# Crystals of two elements: transverse speed of sound and Grüneisen parameter

Here are 10 crystals of two elements, each with its transverse speed of sound and Grüneisen parameter as calculated with PBEsol in Quantum ESPRESSO 7.5.

<table>
<tr><th>crystal</th><th>structure</th><th>transverse speed of sound (km/s)</th><th>Grüneisen parameter at 300 K</th></tr>
<tr><td>SrSe</td><td>rock salt</td><td>2.51</td><td>1.456</td></tr>
<tr><td>AlPd</td><td>P2_13</td><td>3.04</td><td>1.963</td></tr>
<tr><td>VPt2</td><td>Immm</td><td>2.79</td><td>2.321</td></tr>
<tr><td>SrO</td><td>rock salt</td><td>3.42</td><td>1.626</td></tr>
<tr><td>ZrRh3</td><td>Cu3Au type</td><td>3.34</td><td>2.170</td></tr>
<tr><td>In2O3</td><td>R-3c</td><td>2.95</td><td>1.160</td></tr>
<tr><td>Si7Ge</td><td>P-43m</td><td>4.68</td><td>0.465</td></tr>
<tr><td>NbIr3</td><td>Cu3Au type</td><td>3.41</td><td>2.278</td></tr>
<tr><td>Mg3Sb2</td><td>C2/m</td><td>2.17</td><td>1.513</td></tr>
<tr><td>Ti3Pt</td><td>Pm-3n</td><td>2.63</td><td>1.811</td></tr>
</table>

The transverse speed of sound and the Grüneisen parameter show no clear relation in this table. By Grüneisen parameter, VPt2 comes out on top with 2.321 and Si7Ge at the bottom with 0.465.